**Crystals that contain indium compared by shear modulus, electron–phonon coupling constant and electron mean free path at 300 K**

For 13 crystals that contain indium we give the shear modulus, electron–phonon coupling constant and electron mean free path at 300 K. All values were computed with PBEsol using the unnamed code.

```
crystal	structure	shear modulus (GPa)	electron–phonon coupling λ	electron mean free path at 300 K (nm)
InAu2	I4/mcm	32	0.41	12.1
In2Co	I4/mcm	47	0.33	10.7
InAgAu2	P3m1	20	0.33	14.9
InAg6Sn	P-6m2	32	0.32	14.8
Y3InO	Pm-3m	53	0.32	7.2
InCuPd2	P3m1	40	0.28	11.2
InAuPd2	P-3m1	32	0.26	14.8
In2Ni6C	Fm-3m	56	0.25	6.3
In2Ni3Sn	P6/mmm	55	0.19	14.0
In2Ni3Sn	P-6m2	59	0.19	13.5
InNi3	I4/mmm	57	0.14	11.7
InPd5	R32	53	0.14	15.2
InNi6Sn	P-6m2	71	0.12	14.8
```

Crystals with a larger electron–phonon coupling constant mostly have a lower shear modulus. Compare In2Co with InAuPd2: the electron–phonon coupling constant is 0.33 and 0.26 respectively, so In2Co has the larger electron–phonon coupling constant, yet its shear modulus is higher (47 GPa against 32 GPa). The mean shear modulus is 28 GPa over the 3 crystals that contain gold and 52 GPa over the remainder.